Below are transverse speed of sound and shear modulus for 10 crystals of three elements. These are calculated values, obtained with PET-OMAD-S in UPET. The mean atomic mass is not a calculated result. It follows from the formula.

```
crystal,mean atomic mass (u),transverse speed of sound (km/s),shear modulus (GPa)
Hg2GeSe4 (Aem2),112.81,1.405,14.2
WSiSn (Cm),110.21,3.242,118.0
ZrPt2Si2 (I4/mmm),107.51,2.209,55.5
MgPb2S3 (Pmn2_1),89.15,1.874,21.7
SrZn2Ag2 (I4/mmm),86.82,1.476,15.1
ScHf3N4 (Pm-3m),79.56,3.787,168.1
Y2SeS (P4/mmm),72.21,2.467,33.7
Zr2SiGe (P2_1/m),70.79,3.471,79.6
Cu4ICl3 (P-43m),60.93,1.542,11.9
LaCuO2 (R-3m),58.61,1.795,17.4
```

A higher transverse speed of sound tends to go with a higher shear modulus. This is a tendency, not a strict rule. Y2SeS and ZrPt2Si2 go against this tendency. Y2SeS has the higher transverse speed of sound of the two (2.467 km/s against 2.209 km/s). Yet its shear modulus is lower: 33.7 GPa against 55.5 GPa.